## Calculated maximum atomic spin moments of crystals of space group Pmm2 that contain oxygen

Using VASP, we computed the maximum atomic spin moments of 6 crystals of space group Pmm2 that contain oxygen at the HSE06 level. The results are listed in the table. The geometries underlying these results were relaxed with rev-vdW-DF2 in a preceding step. The mean atomic mass is determined by the composition and is therefore not an outcome of the calculations.

| crystal | mean atomic mass (u) | max. spin moment of an atom (μB) |
|---|---|---|
| Cr4S3I4O | 69.0 | 3.2 |
| CoBiSO2 | 66.4 | 2.7 |
| AlCoBi2O6 | 60.0 | 3.1 |
| AlFeBi2O6 | 59.7 | 4.1 |
| Cr4S3Br4O | 53.3 | 3.1 |
| CrAlCl2O2 | 30.3 | 2.9 |

The mean atomic mass and the maximum atomic spin moment vary largely independently of one another in the present data. The maximum atomic spin moment ranges from 2.7 μB for CoBiSO2 to 4.1 μB for AlFeBi2O6.